Here we list Debye temperature and longitudinal speed of sound for 9 crystals that contain strontium. The calculations used PBEsol and were run in Quantum ESPRESSO 7.5. The mean atomic mass is not a calculated result. It follows from the formula.

| crystal | mean atomic mass (u) | elastic Debye temperature (K) | longitudinal speed of sound (km/s) |
|---|---|---|---|
| Sr3AsBr3 (Pm-3m) | 82.5 | 227.92 | 3.8 |
| SrRh2P2 (I4/mmm) | 71.1 | 323.82 | 4.8 |
| SrFe2As2 (I4/mmm) | 69.8 | 340.75 | 4.7 |
| SrCa3Se4 (Pm-3m) | 65.5 | 313.66 | 4.8 |
| SrCdO2 (P4/mmm) | 58.0 | 402.49 | 5.4 |
| Sr4S3O (Pm-3m) | 57.8 | 353.51 | 5.3 |
| SrCu2Si2 (I4/mmm) | 54.2 | 437.47 | 5.8 |
| SrMg2AsP (P3m1) | 48.4 | 391.81 | 5.6 |
| SrHCl (P4/nmm) | 41.4 | 332.71 | 4.6 |

As a rule of thumb, a higher longitudinal speed of sound comes with a higher Debye temperature in this table. Some crystals do not follow it. The trend does not hold for SrCa3Se4 and SrHCl. Longitudinal speed of sound: 4.8 km/s for SrCa3Se4, 4.6 km/s for SrHCl. Debye temperature: 313.66 K for SrCa3Se4, 332.71 K for SrHCl. So SrCa3Se4 has the higher longitudinal speed of sound, but its Debye temperature is lower. Among these crystals, the longitudinal speed of sound of SrCu2Si2 is highest, at 5.8 km/s. The longitudinal speed of sound of Sr3AsBr3 is lowest, at 3.8 km/s.